The table lists the density and mean nearest-neighbour distance of 19 crystals of space group P-6m2, calculated with PBEsol in GPAW 26.7.0. Mean atomic masses come from the formulas, not from the calculations.

```
crystal	density (g/cm³)	mean atomic mass (u)	mean nearest-neighbour distance (Å)
BaLu2Hf	9.4	166.44	3.2368
LiMg2	1.4	18.52	3.0699
Ca2TeS	3.0	59.95	2.9370
HfNb3	10.1	114.30	2.9057
CaAlGe	3.4	46.56	2.7189
Al2SbAs	5.1	62.66	2.6994
CoSbTe2S2	6.5	83.34	2.6812
CuRu3	11.7	91.69	2.6015
Ba2Li2CS	4.3	55.44	2.5994
In2Ni3Au	10.2	100.45	2.5716
Ta2Nb3P5	8.5	79.55	2.5215
Ir4SiGe	17.3	144.93	2.5100
ZrCo6Ge5Sn	8.9	71.28	2.4508
Ru3Si2	8.3	71.88	2.4148
Ni3Si2	6.6	46.45	2.2819
TiMo2N3	8.0	46.96	2.1390
HfTi5N6	7.2	41.82	2.1275
Ti3MoN4	6.4	36.95	2.1252
TaVBe2B2	8.2	45.26	2.0354
```

A higher mean atomic mass tends to go with a higher density. Ca2TeS and HfTi5N6 are an exception. With 59.95 u against 41.82 u, Ca2TeS has the higher mean atomic mass, yet its density of 3.0 g/cm³ is lower than the 7.2 g/cm³ of HfTi5N6. Although the atoms of Ca2TeS are heavier, its volume per atom of 33.33 Å³ against 9.71 Å³ for HfTi5N6 more than makes up for it, so Ca2TeS is the less dense of the two. The density ranges from 1.4 g/cm³ for LiMg2 to 17.3 g/cm³ for Ir4SiGe.